**Bulk modulus, Debye temperature and Young's modulus of crystals of space group Ima2**

The bulk modulus, Debye temperature and Young's modulus of 11 crystals of space group Ima2 are collected here. Each value is the result of a calculation with PET-OMat-S in UPET.

```
crystal     bulk modulus (GPa)  elastic Debye temperature (K)  Young's modulus (GPa)
CdHgSeS                  46.54                         173.61                     42
AlGaBiP                  51.06                         257.04                     71
InCuSe2                  51.57                         217.25                     53
Li2AlGaGe2               61.37                         437.45                    114
InBAsP                   82.63                         361.58                    109
Al2PN                   110.83                         636.49                    155
HfNbSi                  157.46                         396.28                    230
HfWSi                   188.09                         328.89                    217
FeNiB                   239.16                         562.31                    252
FeCoB                   241.19                         634.06                    315
CoNiB                   256.84                         580.10                    276
```

Where the bulk modulus is higher, the Young's modulus is mostly higher too. Not every crystal fits. InCuSe2 has the higher bulk modulus (51.57 GPa, against 51.06 GPa for AlGaBiP) but the lower Young's modulus (53 GPa, against 71 GPa). The 4 crystals that contain boron have a mean bulk modulus of 204.95 GPa. For the others, the mean is 95.27 GPa. Among these crystals, CoNiB has the highest bulk modulus (256.84 GPa) and CdHgSeS the lowest bulk modulus (46.54 GPa).